### Calculated outward shift of the neighbours and maximum shift of a host atom of point defects in crystals that contain indium

The table below gives the outward shift of the neighbours and maximum shift of a host atom of 10 point defects in crystals that contain indium. All values come from PBEsol calculations carried out in VASP 6.6.1.

| crystal | crystal structure | defect | mean outward shift of neighbours (Å) | max. shift of a host atom (Å) |
|---|---|---|---|---|
| Ga3InB2P6 | P3m1 | P vacancy (site 5 of 6), cell of 35 atoms | 0.315 | 0.61 |
| In2SbP | R3m | Sb-on-P antisite, cell of 28 atoms | 0.203 | 0.23 |
| AlInAsP | P3m1 | In-on-P antisite (next to 4 In), cell of 36 atoms | 0.185 | 0.29 |
| In3Sb2As | P3m1 | Sb-on-In antisite (next to 4 Sb), cell of 24 atoms | 0.121 | 0.17 |
| GaIn2AsP2 | P3m1 | In-on-As antisite, cell of 24 atoms | 0.114 | 0.24 |
| Sc2InN3 | Immm | In vacancy, cell of 29 atoms | 0.092 | 0.12 |
| YIn3 | Cu3Au type | In-on-Y antisite, cell of 32 atoms | −0.015 | 0.01 |
| In6SbAs2P3 | P-4m2 | As-on-In antisite (site 1 of 3), cell of 24 atoms | −0.045 | 0.06 |
| GaIn2P3 | Imm2 | P vacancy (next to 2 Ga and 2 In), cell of 29 atoms | −0.066 | 0.49 |
| Al3In2As5 | R3m | As vacancy (site 1 of 5), cell of 29 atoms | −0.241 | 0.47 |

In this table the maximum shift of a host atom and the outward shift of the neighbours show no clear relation. Among these crystals, the P vacancy in Ga3InB2P6 has the largest outward shift of the neighbours, 0.315 Å, and the As vacancy in Al3In2As5 the smallest, −0.241 Å.